Results for point defects in crystals that contain aluminium: defect formation energy and maximum shift of a host atom

The table below lists the defect formation energy and maximum shift of a host atom I have calculated so far for 9 point defects in crystals that contain aluminium, using PET-MAD-S 1.6 in UPET.

| crystal | crystal structure | defect | defect formation energy (eV) | max. shift of a host atom (Å) |
|---|---|---|---|---|
| AlGaPN | Pmm2 | Al interstitial, cell of 33 atoms | 2.4 | 0.72 |
| AlNi | CsCl type | B interstitial, cell of 33 atoms | 3.0 | 0.40 |
| AlGaCu2Se4 | I-4 | Se interstitial, cell of 41 atoms | 2.2 | 1.20 |
| AlGaAsN | P3m1 | As vacancy (next to 3 Al and 1 Ga), cell of 31 atoms | 1.5 | 0.51 |
| Ti3Al8W | Amm2 | W-on-Ti antisite (site 1 of 3), cell of 36 atoms | 1.3 | 0.03 |
| Al2GaAs3 | P3m1 | As vacancy (next to 1 Al and 3 Ga), cell of 23 atoms | 3.7 | 0.57 |
| Sc3AlCu2 | P4/mmm | Al-on-Sc antisite (8-fold site), cell of 24 atoms | 0.2 | 0.16 |
| AlInSbAs | P3m1 | Sb-on-Al antisite, cell of 36 atoms | 2.0 | 0.31 |
| TiNbAl6 | C2/m | H interstitial, cell of 25 atoms | 0.5 | 0.09 |

On the whole, a larger maximum shift of a host atom is mostly found in the crystals whose defect formation energy is higher. The trend fails for the B interstitial in AlNi and the Se interstitial in AlGaCu2Se4. The B interstitial in AlNi leads in defect formation energy, 3.0 eV to 2.2 eV, and yet its maximum shift of a host atom of 0.40 Å is smaller than the 1.20 Å of the Se interstitial in AlGaCu2Se4. The defect formation energy ranges from 0.2 eV for the Al-on-Sc antisite in Sc3AlCu2 to 3.7 eV for the As vacancy in Al2GaAs3.

The defects are neutral, and their energies are for atoms exchanged with the pure elements.